**Computed lattice parameter a, elastic constant C12, elastic constant C13 and Poisson's ratio of crystals of space group P3m1 that contain nitrogen**

For 16 crystals of space group P3m1 that contain nitrogen, PBE calculations in CP2K 2026.2 yield the lattice parameter a, elastic constant C12, elastic constant C13 and Poisson's ratio shown in the table.

| crystal | a (Å) | C12 (GPa) | C13 (GPa) | Poisson's ratio |
|---|---|---|---|---|
| NbCrCN | 2.86 | 199 | 159.3 | 0.2355 |
| B2PN | 2.90 | 91 | 52.0 | 0.1576 |
| AlB2PN2 | 3.00 | 148 | 65.2 | 0.2262 |
| GaB2PN2 | 3.04 | 164 | 72.8 | 0.2523 |
| B3AsPN | 3.10 | 169 | 51.2 | 0.2876 |
| AlBPN | 3.17 | 75 | 51.0 | 0.2067 |
| GaBPN | 3.21 | 69 | 43.5 | 0.1948 |
| YScInN3 | 3.36 | 103 | 84.5 | 0.2636 |
| GaInN2 | 3.41 | 92 | 79.5 | 0.2864 |
| Al2AsN | 3.56 | 73 | 56.1 | 0.3029 |
| YGaN2 | 3.57 | 84 | 95.0 | 0.3547 |
| ScInN2 | 3.57 | 109 | 93.5 | 0.3346 |
| Al2GaP2N | 3.65 | 66 | 46.6 | 0.2717 |
| In2PN | 3.89 | 57 | 47.4 | 0.3193 |
| InSbAsN | 4.20 | 68 | 34.4 | 0.3634 |
| GaIn2Sb2N | 4.21 | 34 | 31.8 | 0.3169 |

The elastic constant C12 ranges from 34 GPa for GaIn2Sb2N up to 199 GPa for NbCrCN. In general, where the elastic constant C12 is higher, the lattice parameter a is smaller. One exception is ScInN2 compared with AlBPN. Its elastic constant C12 is higher (109 GPa against 75 GPa), while its lattice parameter a is larger (3.57 Å against 3.17 Å). B2PN and B3AsPN form another counterexample. B3AsPN carries the higher elastic constant C12 of the two, 169 GPa to 91 GPa, yet B3AsPN ends up with a larger lattice parameter a, 3.10 Å versus 2.90 Å. With an elastic constant C12 of 69 GPa for GaBPN and 68 GPa for InSbAsN, the two match closely, yet their lattice parameters a differ clearly: 3.21 Å against 4.20 Å.